# Crystals of the CsCl type: density and volume per atom

We calculated the density and volume per atom of 8 crystals of the CsCl type with PET-OMat-S, using UPET. The results are summarized in the table. The mean atomic mass in the table follows from the chemical formula alone.

| crystal | density (g/cm³) | volume per atom (Å³) | mean atomic mass (u) |
|---|---|---|---|
| HfPb | 13.4 | 23.97 | 192.84 |
| ZrTi | 5.8 | 20.00 | 69.55 |
| TaV | 12.1 | 15.93 | 115.95 |
| AlIr | 13.3 | 13.69 | 109.60 |
| CuRh | 10.6 | 13.09 | 83.23 |
| NiRu | 10.8 | 12.33 | 79.88 |
| CrFe | 7.9 | 11.28 | 53.92 |
| ZnO | 6.9 | 9.81 | 40.69 |

On the whole, the volume per atom and the mean atomic mass rise together: a larger volume per atom mostly goes with a higher mean atomic mass. For ZrTi and AlIr, the relation is reversed. The volume per atom of ZrTi is larger (20.00 Å³ against 13.69 Å³), but its mean atomic mass is lower (69.55 u against 109.60 u). The volume per atom is largest for HfPb and smallest for ZnO, with values of 23.97 Å³ and 9.81 Å³.